**Computed density and volume per atom across crystals of space group I4/mmm that contain arsenic**

For 9 crystals of space group I4/mmm that contain arsenic, the table gives density and volume per atom. The values come from PBE calculations that I run in VASP 6.6.1. No calculation goes into the mean atomic mass. The formula fixes it.

```
crystal     density (g/cm³)  mean atomic mass (u)  volume per atom (Å³)
Bi2As                 9.821                   164                 27.78
MoAs3                 7.754                    80                 17.17
BaAg2As2              6.927                   101                 24.11
SnAs2                 6.528                    90                 22.77
AsSe2                 6.185                    78                 20.84
Ga3As                 6.060                    71                 19.46
AlAs3                 5.533                    63                 18.89
AlIn2Sb2As            5.166                    96                 30.81
Li4MoAs2              3.375                    39                 19.23
```

Crystals with a higher density mostly have a higher mean atomic mass as well, though not without exception. Compare AsSe2 with AlIn2Sb2As. The density is 6.185 g/cm³ for AsSe2 and 5.166 g/cm³ for AlIn2Sb2As. The mean atomic mass is 78 u and 96 u. So AsSe2 has the higher density and yet the lower mean atomic mass. Even with its heavier atoms, AlIn2Sb2As has the lower density. Each atom takes up 30.81 Å³, compared with 20.84 Å³ in AsSe2, and that settles it.